### Worked example with crystals of space group R-3m and their mean nearest-neighbour distance, elastic constant C11 and Debye temperature

In this example we computed the mean nearest-neighbour distance, elastic constant C11 and Debye temperature of 7 crystals of space group R-3m. Every calculation used PET-OMat-S and was run in UPET.

```
crystal     mean nearest-neighbour distance (Å)  C11 (GPa)  elastic Debye temperature (K)
FeNiAs4                                  2.4825     168.61                            288
NbVSi2                                   2.4816     226.06                            406
Hf7CN6                                   2.2670     435.40                            474
Ni6Pt                                    2.4816     361.61                            426
Co3Ru2Si10                               2.3489     211.60                            428
Li3Fe3PdO8                               2.0652     253.89                            509
ZnSiN2                                   2.0032     484.25                            597
```

When we sorted the crystals by elastic constant C11, the Debye temperature mostly rose along with it: where the elastic constant C11 was higher, the Debye temperature was usually higher too. The trend did not hold for every pair. NbVSi2 had the higher elastic constant C11 (226.06 GPa against 211.60 GPa), yet its Debye temperature (406 K) was lower than that of Co3Ru2Si10 (428 K).